### Table of surface energy and density of states near the Fermi level for films that contain tin

The data cover 10 films that contain tin. Their surface energy and density of states near the Fermi level were computed in Quantum ESPRESSO at the PBEsol level.

| crystal | crystal structure | film | surface energy (J/m²) | DOS within 0.2 eV of the Fermi level (states/eV per atom) |
|---|---|---|---|---|
| SrSnP(100) | P4/nmm | 4.3 Å | 0.7 | 0.364 |
| Ni3Sn4(110) | C2/m | 3.8 Å | 1.3 | 0.736 |
| Ti2SnBrN3(110) | P4/mmm | 6.5 Å | 0.3 | 0.301 |
| Mg2ZnNiSn2(11-20) | R3m | 8.7 Å | 1.0 | 0.509 |
| ZrCuSn2(100) | P4/nmm | 8.3 Å | 1.4 | 0.744 |
| CuSn(10-10) | NiAs type | 10.7 Å | 1.0 | 0.483 |
| Sn4Pb(100) | I-4m2 | 7.0 Å | 0.4 | 0.406 |
| CuAuSn2(010) | Pnnm | 10.9 Å | 0.8 | 0.429 |
| SnPb(100) | Pmma | 7.1 Å | 0.4 | 0.459 |
| Cu3Sn(100) | Pmmn | 4.3 Å | 1.1 | 0.512 |

The surface energy mostly rises with the density of states near the Fermi level. Crystals with a higher density of states near the Fermi level usually show a higher surface energy. SnPb(100) and SrSnP(100) go against this tendency. SnPb(100) has the higher density of states near the Fermi level of the two (0.459 states/eV per atom against 0.364 states/eV per atom). Yet its surface energy is lower (0.4 J/m² against 0.7 J/m²). The density of states near the Fermi level ranges from 0.301 states/eV per atom for Ti2SnBrN3(110) to 0.744 states/eV per atom for ZrCuSn2(100).